**Layer spacing and energy above the bulk of sheets that contain sulfur**

What follows is a table of layer spacing and energy above the bulk for 15 sheets that contain sulfur, computed with PBE+D3(BJ) in GPAW.

| crystal | form | layer spacing (Å) | energy above the bulk (J/m²) |
|---|---|---|---|
| PtS2 | 3 layers | 4.7268 | 0.619 |
| Cu2TeS | 3 layers | 5.4436 | 0.888 |
| NbBiSe2S2 | 2 layers | 5.7512 | 0.430 |
| ZrTaS4 | 2 layers | 5.7632 | 0.523 |
| ZrHf2S6 | 2 layers | 5.7759 | 0.414 |
| HfSn3S8 | 2 layers | 5.8470 | 0.344 |
| SnS2 | 2 layers | 5.8557 | 0.326 |
| HfTiSe2S2 | 2 layers | 5.8586 | 0.488 |
| SiSeS | 2 layers | 5.8993 | 0.385 |
| Hf2Sn2Se3S5 | 2 layers | 5.9345 | 0.385 |
| WMo2S6 | 2 layers | 6.0383 | 0.555 |
| ZrSnSe3S | 2 layers | 6.0651 | 0.388 |
| W3Se2S4 | 2 layers | 6.1852 | 0.598 |
| Zr2Se3S3 | 2 layers | 9.0405 | 0.417 |
| Pt2TeSeS2 | 3 layers | 9.6276 | 0.771 |

No clear trend links layer spacing to energy above the bulk in this set. For PtS2 the layer spacing is 4.7268 Å, the smallest in the set, whereas Pt2TeSeS2 reaches 9.6276 Å, the largest. If you take the 8 crystals that contain selenium, their layer spacing averages 6.7953 Å, while the rest come to 5.6358 Å.